This table lists the density of states near the Fermi level and defect formation energy of 12 point defects in crystals that contain gold, as calculated with PBE in SIESTA.

```
crystal,crystal structure,defect,DOS within 0.4 eV of the Fermi level (states/eV per atom),defect formation energy (eV)
Ti6AgAu,Fm-3m,"Ag vacancy, cell of 31 atoms",1.645,2.41
Au3Pt5,I4/mmm,"Pt-on-Au antisite (next to 4 Au and 8 Pt), cell of 32 atoms",0.962,-0.14
LuAu,CsCl type,"Lu vacancy, cell of 31 atoms",0.556,0.72
YCu4Au,F-43m,"Au-on-Cu antisite, cell of 24 atoms",0.478,-0.25
Au2Pd,I4/mmm,"Au vacancy, cell of 26 atoms",0.453,1.30
LuInAu2,Heusler,"Lu-on-Au antisite, cell of 32 atoms",0.386,1.18
Au2PbP2,Cmcm,"Pb vacancy, cell of 29 atoms",0.339,0.71
Cu2Au,CdI2 type,"Cu-on-Au antisite, cell of 27 atoms",0.318,0.02
SrAu2,P6/mmm,"Au interstitial, cell of 37 atoms",0.315,1.53
Au5Sn,R32,"Au-on-Sn antisite, cell of 24 atoms",0.288,0.06
Au,bcc,"H interstitial, cell of 33 atoms",0.275,0.84
YAuPb,half-Heusler,"Au vacancy, cell of 23 atoms",0.232,1.51
```

Of all entries, the Ag vacancy in Ti6AgAu has the highest density of states near the Fermi level, at 1.645 states/eV per atom, and the Au vacancy in YAuPb the lowest, at 0.232 states/eV per atom. Density of states near the Fermi level shows no clear dependence on defect formation energy here. Defect energies refer to neutral defects and to atoms exchanged with the pure elements.